# Computed mean nearest-neighbour distance, formation energy and density for crystals that contain lead

Calculated mean nearest-neighbour distance, formation energy and density for 6 crystals that contain lead follow. Method: PBEsol, program: GPAW 26.7.0. Atomic masses were taken from the formulas. They are not calculation output.

| crystal | mean nearest-neighbour distance (Å) | formation energy (eV/atom) | density (g/cm³) | mean atomic mass (u) |
|---|---|---|---|---|
| Pb3TeSe2 (Immm) | 3.0568 | -0.4610 | 8.382 | 151 |
| HgPbS2 (P3m1) | 2.6125 | -0.2445 | 6.616 | 118 |
| CaHf2PbO6 (P4/mmm) | 2.2188 | -2.8824 | 8.415 | 70 |
| HfTi2Pb3O9 (Pm) | 2.0255 | -2.4195 | 8.802 | 69 |
| AlPbS2F (P4/mmm) | 2.3186 | -1.4064 | 6.112 | 63 |
| BaSrZrPbO6 (F-43m) | 2.2479 | -2.5593 | 6.968 | 62 |

The largest mean nearest-neighbour distance in the table belongs to Pb3TeSe2 (3.0568 Å), the smallest to HfTi2Pb3O9 (2.0255 Å). The table shows a tendency for formation energy to follow mean nearest-neighbour distance. Crystals with a larger mean nearest-neighbour distance mostly have a higher formation energy. The tendency does not hold for Pb3TeSe2 and HgPbS2. Despite a larger mean nearest-neighbour distance (3.0568 Å against 2.6125 Å), Pb3TeSe2 has a lower formation energy, -0.4610 eV/atom against -0.2445 eV/atom.